Computed densities of states near the Fermi level for a set of crystals of space group P-6m2

This table gives densities of states near the Fermi level for 7 crystals of space group P-6m2. The values are not measured. They were calculated with r2SCAN, using VASP. All structures had first been relaxed with PBEsol. The properties were then calculated with another method. The column with the mean atomic mass was not calculated. It is obtained from the formula of each crystal.

| crystal | mean atomic mass (u) | DOS within 0.2 eV of the Fermi level (states/eV per atom) |
|---|---|---|
| Ti2SiPb | 82.8 | 0.515 |
| NiCu5 | 62.7 | 0.431 |
| Mg2MoN2F | 31.9 | 0.321 |
| CsLi2CuS2 | 45.7 | 0.125 |
| Ti2SiC | 34.0 | 0.340 |
| LuMg6Sc | 45.7 | 0.803 |
| Ta2VN3 | 75.8 | 0.052 |

For these crystals, the density of states near the Fermi level and the mean atomic mass are not related in any obvious way.